Below are the gap between filled and empty levels and maximum atomic spin moment of 12 point defects in crystals that contain silicon. They were calculated, not measured. The method was PBEsol, and the program was VASP 6.6.1.

| crystal | crystal structure | defect | gap between filled and empty levels (eV) | max. spin moment of an atom (μB) |
|---|---|---|---|---|
| Si3SnO8 | C2 | In-doped, cell of 24 atoms | 0.000 | 0.134 |
| Si2GeSnO8 | C2 | Sb-doped, cell of 48 atoms | 0.528 | 0.210 |
| Si3Ge2SnN8 | Pm | 6.25% C | 0.510 | 0.358 |
| Si3Ge3N8 | Pm | Ge vacancy (site 1 of 3), cell of 27 atoms | 0.000 | 0.647 |
| Zn2SiO4 | I-42d | In-doped, cell of 28 atoms | 0.000 | 0.116 |
| Si3N4 | P31c | close pair of C dopants, cell of 28 atoms | 0.518 | 0.413 |
| MgZnSi2O6 | R3 | 12.5% V | 0.247 | 0.949 |
| SiO2 | P6_322 | H-doped, cell of 36 atoms | 0.933 | 0.190 |
| Mg2SiGeN4 | Pc | Ga-doped, cell of 32 atoms | 0.000 | 0.123 |
| KAlSiO4 | P6_3 | Al interstitial, cell of 43 atoms | 1.019 | 0.258 |
| Si | diamond | Nb-doped, cell of 32 atoms | 0.000 | 0.562 |
| LuScSi2O7 | C2 | Lu interstitial, cell of 34 atoms | 0.069 | 0.189 |

The gap between filled and empty levels and the maximum atomic spin moment show no clear relation in this table. No crystal in the table exceeds the maximum atomic spin moment of MgZnSi2O6 with 12.5% V, which is 0.949 μB. None falls below that of In-doped Zn2SiO4, which is 0.116 μB.